Calculated densities of states at the Fermi level of crystals that contain sulfur

Calculations with r2SCAN+rVV10 in VASP were carried out for 11 crystals that contain sulfur, and the resulting densities of states at the Fermi level are tabulated below. The calculations were performed on structures previously relaxed with PBE+D3(BJ). The mean atomic mass is included for reference. It is fixed by the formula and does not come from the calculations.

| crystal | structure | DOS at the Fermi level (states/eV per atom) | mean atomic mass (u) |
|---|---|---|---|
| WSnSe2S2 | P-6m2 | 0.29 | 87.4 |
| Ti2TeSe2S | P3m1 | 0.46 | 68.9 |
| VMoSe3S | P3m1 | 0.08 | 69.3 |
| ZrSn2Te3SeS2 | P3m1 | 0.21 | 94.9 |
| NbSn2Se3S3 | P3m1 | 0.28 | 73.7 |
| ReWSe2S2 | P-6m2 | 0.42 | 98.7 |
| NbMoSe3S | P3m1 | 0.47 | 76.3 |
| GeSn2Te3SeS2 | P3m1 | 0.39 | 92.9 |
| NbWTe2S2 | P3m1 | 0.73 | 99.3 |
| TiWTe2S2 | P3m1 | 0.40 | 91.8 |
| VWTe2S2 | P3m1 | 0.19 | 92.4 |

No clear relation between the density of states at the Fermi level and the mean atomic mass can be seen in this table. Of the crystals listed, NbWTe2S2 has the highest density of states at the Fermi level (0.73 states/eV per atom), while VMoSe3S has the lowest density of states at the Fermi level (0.08 states/eV per atom). The 3 crystals that contain niobium have a mean density of states at the Fermi level of 0.49 states/eV per atom, whereas the mean for the others is 0.30 states/eV per atom.